# Exercise on crystals that contain germanium: minimum direct gaps

For this exercise we calculated the minimum direct gaps of 13 crystals that contain germanium with LDA, using SIESTA 5.4.2, and collected the results in the table. The structures used here were not relaxed with the same method: they had been relaxed with r2SCAN beforehand. The mean atomic mass in the table is not a result of the calculations. It follows from the formula alone.

\begin{tabular}{lrr}
\hline
crystal & mean atomic mass (u) & minimum direct gap (eV) \\
\hline
Hf3GeO8 (P-43m) & 61 & 4.205 \\
ZrGe2SnO6 (Fm-3m) & 45 & 1.541 \\
GeSn2N4 (P2\_1/m) & 52 & 0.527 \\
ZrGeO4 (I4\_1/a) & 38 & 3.918 \\
Sc2ZnGeO6 (P-6m2) & 32 & 0.464 \\
Rb2GePbO4 (C2) & 64 & 2.598 \\
Zr4NiPt3Ge4 (R3m) & 108 & 1.282 \\
Ge2SnN4 (R3m) & 46 & 1.037 \\
Ge3Sn3N8 (P-6) & 49 & 0.773 \\
Sc2GeTe3Se (Imm2) & 89 & 0.329 \\
HfSiGePbO8 (P-1) & 51 & 1.078 \\
HfGeO4 (I4\_1/a) & 53 & 4.251 \\
TiGeO4 (I4\_1/a) & 31 & 2.650 \\
\hline
\end{tabular}

The mean atomic mass does not follow the minimum direct gap in any recognisable way in this set. The series TiGeO4 2.650 eV, ZrGeO4 3.918 eV, HfGeO4 4.251 eV changes only one element, taken from successive rows of the same group, and the minimum direct gap grows every time. If we take only the 8 crystals that contain oxygen, we find a mean minimum direct gap of 2.588 eV, compared with 0.790 eV for all others.